The table lists mean nearest-neighbour distance, lattice parameter c and shear modulus for 11 crystals with the wurtzite structure. All values were calculated with WC in GPAW.

```
crystal,mean nearest-neighbour distance (Å),c (Å),shear modulus (GPa)
HgTe,2.82,7.5515,13.4
CdTe,2.80,7.4975,13.9
MgTe,2.79,7.4082,10.9
InAs,2.63,7.0504,25.6
CdSe,2.63,7.0141,14.9
GaAs,2.46,6.6079,40.9
AlAs,2.46,6.5902,38.0
BeTe,2.43,6.5315,40.2
GaP,2.37,6.3669,49.6
AlP,2.37,6.3440,44.1
BP,1.95,5.2796,163.9
```

A larger mean nearest-neighbour distance mostly goes with a lower shear modulus here. Compare HgTe (mean nearest-neighbour distance 2.82 Å, shear modulus 13.4 GPa) with MgTe (mean nearest-neighbour distance 2.79 Å, shear modulus 10.9 GPa). HgTe has the larger mean nearest-neighbour distance, yet the higher shear modulus. BP has the highest shear modulus in the table, at 163.9 GPa. MgTe has the lowest, at 10.9 GPa.